# Crystals of space group P2/m: minimum direct gaps

Calculations with mBJ in VASP were performed for 13 crystals of space group P2/m, and the resulting minimum direct gaps are collected in the table below. Prior to these calculations, all structures were relaxed with r2SCAN. The values of the mean atomic mass follow directly from the chemical formula and are not calculated results.

| crystal | mean atomic mass (u) | minimum direct gap (eV) |
|---|---|---|
| Mg7ZnO8 | 22.72 | 5.7 |
| LuScIn2N4 | 63.20 | 3.0 |
| Cd4SiSnO8 | 51.74 | 2.6 |
| Mg2ZnCd3O6 | 45.60 | 2.5 |
| Y2Sc2AlInN6 | 41.13 | 1.8 |
| YSc4InN6 | 38.97 | 1.5 |
| Y6ScInN8 | 50.33 | 1.4 |
| Mg2ZnCd3Se6 | 77.09 | 1.4 |
| Cd8SeS7 | 75.17 | 1.3 |
| YSc4GaN6 | 35.21 | 1.3 |
| YSc4BN6 | 30.30 | 1.2 |
| YSc4AlN6 | 31.65 | 1.1 |
| Sn3Pb5Se8 | 126.49 | 0.3 |

Mg7ZnO8 is found to have the largest minimum direct gap in the table (5.7 eV), while Sn3Pb5Se8 has the smallest (0.3 eV). The values of the mean atomic mass and of the minimum direct gap show no evident relation to each other in this table.